This brief covers 20 crystals that contain beryllium. Their volume per atom and density were calculated with PBE, run in VASP 6.6.1. Unlike the other columns, the mean atomic mass comes from the formula alone.

| crystal | structure | volume per atom (Å³) | mean atomic mass (u) | density (g/cm³) |
|---|---|---|---|---|
| Li3Be4P | P6/mmm | 14.79 | 10.98 | 1.23 |
| NaBe4 | Pm-3m | 12.54 | 11.81 | 1.56 |
| NaBe3 | Fm-3m | 11.95 | 12.51 | 1.74 |
| BeS | P4_322 | 14.67 | 20.54 | 2.33 |
| Be5Te2 | P4/mmm | 28.03 | 42.89 | 2.54 |
| Mg4Zn3Be5S12 | P1 | 18.49 | 30.13 | 2.71 |
| CsBe | P4/mmm | 41.90 | 70.96 | 2.81 |
| Rb3LuBe2 | P-4m2 | 41.64 | 74.90 | 2.99 |
| Be3CdS4 | Pmn2_1 | 16.94 | 33.46 | 3.28 |
| Be2SeO2 | P4/mmm | 12.87 | 25.80 | 3.33 |
| Be3Te2O | P4mm | 20.50 | 49.71 | 4.03 |
| Be3CdSe4 | I4mm | 23.22 | 56.92 | 4.07 |
| ZnBe3Se | Cm | 13.94 | 34.28 | 4.08 |
| ZnBe2O3 | Cc | 8.51 | 21.90 | 4.27 |
| BeSe2 | P6/mmm | 19.00 | 55.65 | 4.86 |
| BeTe | Cm | 22.77 | 68.31 | 4.98 |
| MgBe2Te2O | P4/mmm | 16.83 | 52.25 | 5.16 |
| BeGa2 | P6/mmm | 15.59 | 49.49 | 5.27 |
| Be2CdO3 | Cmc2_1 | 9.32 | 29.74 | 5.30 |
| BeSn | CsCl type | 18.16 | 63.86 | 5.84 |

Of all the entries, CsBe has the largest volume per atom, at 41.90 Å³. The smallest volume per atom, 8.51 Å³, is found for ZnBe2O3. Where the mean atomic mass is higher, the volume per atom is mostly larger too. Be2CdO3 and Li3Be4P run against this: Be2CdO3 has the higher mean atomic mass (29.74 u against 10.98 u), yet its volume per atom is smaller, 9.32 Å³ against 14.79 Å³. BeSn relative to Be5Te2 is a further case. Its mean atomic mass is higher (63.86 u and 42.89 u respectively), whereas its volume per atom is smaller (18.16 Å³ and 28.03 Å³ respectively).